Below are calculated band gaps for 10 crystals that contain silicon. The calculations used PW91 and ran in ABINIT 10.8.3. These calculations start from structures that were already relaxed with r2SCAN. The mean atomic mass is bookkeeping. It follows from the formula of each crystal.

| crystal | band gap (eV) | mean atomic mass (u) |
|---|---|---|
| SiCO4 (F-43m) | 5.96 | 17.35 |
| TiSiO4 (F-43m) | 4.14 | 23.32 |
| SiGeO4 (F-43m) | 4.37 | 27.45 |
| SnSiO4 (F-43m) | 2.98 | 35.13 |
| VSi2 (P6_422) | 0.00 | 35.70 |
| HfSiO4 (F-43m) | 4.86 | 45.10 |
| ZrTi3Si3Ge (Pm) | 0.00 | 48.96 |
| SnGeSiC (Pmm2) | 0.00 | 57.86 |
| Ti3TaSi3Ge (Pm) | 0.00 | 60.18 |
| TaSiSnC (Pmm2) | 0.00 | 84.94 |

As a rule, the mean atomic mass goes down as the band gap goes up. It is a tendency, not a law. Not every crystal fits. HfSiO4 has a larger band gap than TiSiO4, 4.86 eV against 4.14 eV. Yet its mean atomic mass is higher, 45.10 u against 23.32 u. On average, the band gap is 4.46 eV for the 5 crystals that contain oxygen, and 0.00 eV for the others.